For 6 point defects in crystals that contain carbon, I calculated the substitution energy and distance to the site's neighbours with MACE-MPA-0 as implemented in MACE 0.3.16. The results are collected in the following table.

| crystal | crystal structure | defect | substitution energy (eV) | mean distance to neighbours (Å) |
|---|---|---|---|---|
| C | P6_3/mmc | As-doped, cell of 48 atoms | 6.6 | 1.80 |
| HfTa2C3 | Immm | O-doped, cell of 30 atoms | -2.5 | 2.33 |
| Ge2Sn3C | P3m1 | Sb-doped, cell of 24 atoms | 0.4 | 2.62 |
| TaCr3CN3 | P3m1 | Si-doped, cell of 32 atoms | 1.5 | 2.36 |
| Si3GeC2 | I-4m2 | N-doped, cell of 30 atoms | -0.5 | 1.95 |
| Zr3CN | R3c | S-doped, cell of 30 atoms | 0.8 | 2.47 |

As-doped C has the highest substitution energy in the table, at 6.6 eV, while the lowest substitution energy, -2.5 eV, belongs to O-doped HfTa2C3. Within this set, the substitution energy and the distance to the site's neighbours vary without any evident connection. All defects considered here are neutral. I give their energies for atoms exchanged with the pure elements.